# Formation energy, lattice parameter a and density across crystals of space group P4mm that contain hydrogen

What follows is a table of 6 crystals of space group P4mm that contain hydrogen. The formation energy, lattice parameter a and density in it were calculated at the PBE+D3(BJ) level with Quantum ESPRESSO 7.5.

```
crystal,formation energy (eV/atom),a (Å),density (g/cm³)
Ba2HgSnH8,-0.14,4.086,5.9
Ba2SnPbH8,-0.18,4.243,5.5
Ca2H2BrCl,-1.60,3.801,3.1
Ba2CaSnH8,-0.36,4.238,4.2
Ba2CdSnH8,-0.17,4.125,5.0
Ba2SrSnH8,-0.36,4.328,4.4
```

On the whole, density and formation energy rise together here. Where the density is higher, the formation energy is usually higher as well. Ba2SnPbH8 and Ba2CdSnH8 go against the trend. The density is higher for Ba2SnPbH8 (5.5 g/cm³ versus 5.0 g/cm³), but the formation energy of Ba2SnPbH8 (-0.18 eV/atom) is lower than that of Ba2CdSnH8 (-0.17 eV/atom).